Mean nearest-neighbour distance, energy above the bulk and layer spacing of sheets that contain phosphorus

For 9 sheets that contain phosphorus, the table gives the mean nearest-neighbour distance, energy above the bulk and layer spacing. These values come from calculations with PET-MAD-S 1.6+D3(BJ), carried out in UPET.

| crystal | form | mean nearest-neighbour distance (Å) | energy above the bulk (J/m²) | layer spacing (Å) |
|---|---|---|---|---|
| B4PN3 | 5 layers | 1.509 | 0.29 | 3.9744 |
| P2S3 | 2 layers | 2.123 | 0.30 | 4.8579 |
| As5P | 2 layers | 2.400 | 0.51 | 5.5451 |
| As4P3Br3 | 2 layers | 2.480 | 0.27 | 5.9936 |
| Be2PI | 3 layers | 2.186 | 0.31 | 6.6550 |
| AgBiP2Se6 | 2 layers | 2.333 | 0.32 | 6.7186 |
| Zn2PBr | 2 layers | 2.354 | 0.32 | 6.8280 |
| SiP2 | 2 layers | 2.247 | 0.34 | 7.1346 |
| AgBiPCl | 3 layers | 2.673 | 0.94 | 7.1389 |

The layer spacing and the energy above the bulk tend to move together. A larger layer spacing usually comes with a higher energy above the bulk, but not in every case. One exception is AgBiP2Se6 compared with As5P. Although the layer spacing of AgBiP2Se6 is larger, at 6.7186 Å against 5.5451 Å, its energy above the bulk of 0.32 J/m² is lower than the 0.51 J/m² of As5P. SiP2 and AgBiPCl have nearly the same layer spacing, 7.1346 Å and 7.1389 Å, yet their energies above the bulk differ clearly: 0.34 J/m² against 0.94 J/m².